# Cadmium-doped crystals and their computed distance to the site's neighbours and change in volume per atom

I calculated the distance to the site's neighbours and change in volume per atom of 10 cadmium-doped crystals with PET-OMat-S, using UPET, and put the results in the table below.

| crystal | crystal structure | defect | mean distance to neighbours (Å) | change in volume (%) |
|---|---|---|---|---|
| AlN | wurtzite | Cd-doped, cell of 36 atoms | 2.200 | 3.2 |
| NaCrO2 | C2/m | Cd-doped, cell of 32 atoms | 2.363 | 0.8 |
| GaAl3As4 | R3m | Cd-doped, cell of 32 atoms | 2.605 | 1.4 |
| VAl3O6 | R3 | Cd-doped, cell of 40 atoms | 2.258 | 1.7 |
| TiAlCu2 | Heusler | Cd-doped, cell of 32 atoms | 2.694 | 1.2 |
| YAlO3 | Pnma | Cd-doped, cell of 40 atoms | 2.205 | 4.9 |
| InSb | Cmcm | Cd-doped, cell of 24 atoms | 3.156 | −0.2 |
| Al3As2P | Cm | Cd-doped, cell of 36 atoms | 2.595 | 1.3 |
| InN | wurtzite | Cd-doped, cell of 36 atoms | 2.271 | 0.3 |
| MgAu2Sn2Pb | R3m | Cd-doped, cell of 24 atoms | 3.199 | −1.8 |

Crystals with a larger distance to the site's neighbours mostly have a smaller change in volume per atom, though not in every case. One case that doesn't fit is Cd-doped GaAl3As4 compared with Cd-doped InN. The distance to the site's neighbours of Cd-doped GaAl3As4 is 2.605 Å and that of Cd-doped InN is 2.271 Å, but the change in volume per atom of Cd-doped GaAl3As4 (1.4 %) is larger than the 0.3 % of Cd-doped InN. The 6 crystals that contain aluminium have a mean change in volume per atom of 2.3 %, the others one of −0.2 %.